Volume per atom, Debye temperature and bulk modulus of 9 crystals that contain iron, from PBEsol calculations in CP2K.

| crystal | structure | volume per atom (Å³) | elastic Debye temperature (K) | bulk modulus (GPa) |
|---|---|---|---|---|
| VFeBi | half-Heusler | 17.3 | 197.59 | 151.74 |
| TaFeSb | half-Heusler | 17.3 | 365.34 | 185.99 |
| FeTe2 | Pnnm | 21.2 | 375.99 | 106.35 |
| FeSe2 | Pnnm | 16.3 | 482.34 | 133.36 |
| V2FeMo | Heusler | 12.7 | 536.60 | 253.12 |
| NbFeP | half-Heusler | 14.0 | 549.94 | 226.50 |
| TiFe | CsCl type | 12.4 | 557.26 | 214.48 |
| VAlFe2 | Heusler | 11.3 | 678.09 | 238.17 |
| FeS2 | Pnnm | 13.2 | 730.30 | 169.51 |

Bulk modulus is highest for V2FeMo (253.12 GPa) and lowest for FeTe2 (106.35 GPa). Crystals with a higher bulk modulus mostly have a smaller volume per atom.

TaFeSb and FeSe2 go against this. TaFeSb has the higher bulk modulus (185.99 GPa against 133.36 GPa) but a larger volume per atom (17.3 Å³ against 16.3 Å³). Bulk modulus falls steadily along FeS2 169.51 GPa, FeSe2 133.36 GPa, FeTe2 106.35 GPa, where one element moves down its group.